# Films that contain barium: ionisation energy, mean nearest-neighbour distance and minimum direct gap

This brief covers 8 films that contain barium. The ionisation energy, mean nearest-neighbour distance and minimum direct gap in the table come from my PBEsol calculations in VASP 6.6.1.

```
crystal          crystal structure                     film  ionisation energy (eV)  mean nearest-neighbour distance (Å)  minimum direct gap (eV)
BaSeO3(010)                 P2_1/m                    5.6 Å                     6.3                                 1.88                     4.46
BaLa2Cl8(100)                 C2/m                    4.2 Å                     7.3                                 2.83                     3.87
BaSrI2F2(11-20)               R-3m                    4.3 Å                     5.8                                 2.81                     3.61
BaO2(110)                   I4/mmm                   10.7 Å                     3.2                                 1.87                     2.30
BaO(001)                 rock salt                   11.2 Å                     3.1                                 2.58                     2.23
BaS(11-20)               NiAs type                    6.6 Å                     3.9                                 3.02                     1.53
BaSrO2(11-20)                P-6m2                    5.5 Å                     2.3                                 2.39                     0.91
BaPbTe2(110)                     –  10 Å, Pb at the surface                     5.3                                 3.20                     0.88
```

- The largest minimum direct gap in the table belongs to BaSeO3(010), at 4.46 eV, and the smallest to BaPbTe2(110), at 0.88 eV.
- I see a tendency for a larger minimum direct gap to go with a higher ionisation energy. It is not without exceptions.
- I note an exception in BaO(001) and BaPbTe2(110). The minimum direct gap is 2.23 eV for BaO(001) and 0.88 eV for BaPbTe2(110), and the ionisation energy is 3.1 eV and 5.3 eV, so the ionisation energy of BaO(001) is lower.